## Calculated distance to the site's neighbours and change in volume per atom for point defects in crystals that contain oxygen

The workflow computed distance to the site's neighbours and change in volume per atom for 8 point defects in crystals that contain oxygen. It used PET-OMat-S as the method and UPET as the program. The results are collected in the following table.

| crystal | crystal structure | defect | mean distance to neighbours (Å) | change in volume (%) |
|---|---|---|---|---|
| Fe2O3 | R-3c | 8.33% P | 2.422 | 6.4 |
| Na3BiO4 | Cmmm | 25% N, −0.8% biaxial strain in the (001) plane | 2.394 | 0.7 |
| PbTiO3 | Cmm2 | P-doped, −2.4% biaxial strain in the (110) plane, cell of 40 atoms | 2.366 | 2.6 |
| HfTiO4 | I-4m2 | V-doped, cell of 30 atoms | 1.985 | -0.1 |
| Sr2Co2O5 | P4/mmm | 25% Mn | 1.903 | 1.3 |
| HfGeO4 | Cmmm | 12.5% N | 2.063 | 1.3 |
| Cu2O | Pn-3m | 12.5% Be | 1.554 | -7.4 |
| Mg2CoO4 | spinel | Na-doped, cell of 28 atoms | 2.252 | 2.0 |

The distance to the site's neighbours is largest for Fe2O3 with 8.33% P (2.422 Å) and smallest for Cu2O with 12.5% Be (1.554 Å). As a rule, the distance to the site's neighbours is larger in crystals whose change in volume per atom is larger. Na-doped Mg2CoO4 and Na3BiO4 with 25% N are an example of an exception. Although the change in volume per atom of Na-doped Mg2CoO4 is larger, at 2.0 % against 0.7 %, its distance to the site's neighbours is smaller, at 2.252 Å against 2.394 Å.